### Results for crystals that contain nitrogen: minimum optical phonon frequency and maximum zone-centre phonon frequency without LO shift

I ran revPBE+D3(BJ) calculations in SIESTA for 7 crystals that contain nitrogen, and the table gives their minimum optical phonon frequency and maximum zone-centre phonon frequency without LO shift. I did not calculate the mean atomic mass. It comes directly from the chemical formula.

```
crystal  structure  min. optical phonon at Γ (cm⁻¹)  mean atomic mass (u)  max. phonon at Γ, no LO shift (cm⁻¹)
Si3N4        I-43d                            269.9                    20                                948.41
ZnSiN2         R3m                            158.1                    30                               1030.44
MgGeN2         R3m                            143.8                    31                                803.71
Ge3N4        I-43d                            135.1                    39                                824.58
MgSnN2         R3m                            117.2                    43                                654.49
GaInN2         R3m                             96.1                    53                                639.81
Sn3N4       P6_3/m                           -105.0                    59                                756.17
```

The maximum zone-centre phonon frequency without LO shift is highest for ZnSiN2 (1030.44 cm⁻¹) and lowest for GaInN2 (639.81 cm⁻¹). The mean atomic mass and the maximum zone-centre phonon frequency without LO shift tend to move in opposite directions in this set. ZnSiN2 does not follow this: its mean atomic mass is higher than that of Si3N4 (30 u against 20 u), yet its maximum zone-centre phonon frequency without LO shift is higher (1030.44 cm⁻¹ against 948.41 cm⁻¹).

The phonon frequencies follow the usual convention: an imaginary frequency is written as a negative value, and any such value shows that this form of the structure is not stable.